Crystals that contain oxygen: minimum direct gap and effective hole mass

I ran PBE calculations in VASP 6.6.1 for 15 crystals that contain oxygen, and the table collects their minimum direct gap and effective hole mass. Structure relaxation was done earlier with r2SCAN, and I kept those structures here.

```
crystal     structure  minimum direct gap (eV)  hole mass (mₑ)
Zr2TiPb3O9         Pm                    2.797           0.587
Y2O3           P2_1/m                    2.830           1.201
Zr4HfO10         R-3m                    3.762           0.715
BaSr2Zr3O9      P-3m1                    3.508           1.272
AlInO3       P6_3/mmc                    2.710           1.481
LuInSi2O7          C2                    3.628           2.926
LuYSi2O7           C2                    4.843           2.513
Au2PbO4        I4_1/a                    0.869           1.994
La2Ti2O7       Cmc2_1                    2.982           4.166
Ti2Pb3O7       I4/mmm                    1.857           0.466
Sr2TaInO6       Fm-3m                    4.268           1.285
BaSr2Hf3O9      P-3m1                    3.958           1.244
Ta3VO10            Pm                    1.586           3.012
TiRuO3            R3c                    0.466           0.960
LuTaO4          P-4m2                    2.902           1.422
```

Effective hole mass ranges from 0.466 mₑ for Ti2Pb3O7 up to 4.166 mₑ for La2Ti2O7. In this set, effective hole mass and minimum direct gap do not seem to be related in any clear way.